# Computed defect formation energy, outward shift of the neighbours and maximum shift of a host atom: zinc vacancies

The table lists defect formation energy, outward shift of the neighbours and maximum shift of a host atom for 13 zinc vacancies, calculated with MACE-MPA-0+D3(BJ) in MACE.

```
crystal     crystal structure                                                                defect  defect formation energy (eV)  mean outward shift of neighbours (Å)  max. shift of a host atom (Å)
Mg2ZnCdTe4                 P1                            Zn vacancy (site 1 of 2), cell of 31 atoms                          1.78                                 -0.13                           0.20
Zn6Te2Se3S               P3m1                            Zn vacancy (site 5 of 6), cell of 35 atoms                          2.59                                  0.02                           0.19
Zn3CdSe2S2               P3m1                           Zn vacancy (next to 4 Se), cell of 31 atoms                          2.72                                 -0.16                           0.17
Zn2SeS                    R3m                   Zn vacancy (next to 3 S and 1 Se), cell of 27 atoms                          3.11                                 -0.09                           0.21
MgZnSe2                  P3m1                            Zn vacancy (site 2 of 3), cell of 35 atoms                          3.23                                 -0.10                           0.12
MgZn2Cd3S6               P3m1                            Zn vacancy (site 2 of 2), cell of 35 atoms                          3.60                                 -0.03                           0.31
Zn4Si3GeN8                 P1                            Zn vacancy (site 1 of 4), cell of 31 atoms                          3.78                                  0.09                           0.10
Zn4CdS5                   R3m                            Zn vacancy (site 4 of 4), cell of 29 atoms                          3.96                                 -0.05                           0.14
MgZn2O3                    Cm                            Zn vacancy (site 2 of 4), cell of 35 atoms                          4.37                                  0.21                           0.44
MgZnO2                   P3m1  Zn vacancy, −1% biaxial strain in the (0001) plane, cell of 35 atoms                          4.41                                  0.18                           0.41
MgZn3O4                  P3m1                            Zn vacancy (site 1 of 3), cell of 31 atoms                          4.67                                  0.13                           0.33
ZnCdSn2O6                  R3                                          Zn vacancy, cell of 39 atoms                          4.90                                  0.08                           0.16
LiNbZnO4               P4_122                                          Zn vacancy, cell of 27 atoms                          5.12                                  0.07                           0.14
```

The defect formation energy spans from 1.78 eV for the Zn vacancy in Mg2ZnCdTe4 to 5.12 eV for the Zn vacancy in LiNbZnO4. A larger outward shift of the neighbours mostly goes with a higher defect formation energy. This does not hold for the Zn vacancy in MgZn2O3 and the Zn vacancy in LiNbZnO4. Although the Zn vacancy in MgZn2O3 has the larger outward shift of the neighbours (0.21 Å against 0.07 Å), its defect formation energy of 4.37 eV is lower than the 5.12 eV of the Zn vacancy in LiNbZnO4. Likewise, the Zn vacancy in Zn6Te2Se3S has a larger outward shift of the neighbours than the Zn vacancy in MgZnSe2 (0.02 Å versus -0.10 Å) but a lower defect formation energy (2.59 eV versus 3.23 eV). Mean defect formation energy: 4.69 eV for the 5 crystals that contain oxygen, 3.10 eV for the others. The defects are neutral, and their energies are for atoms exchanged with the pure elements.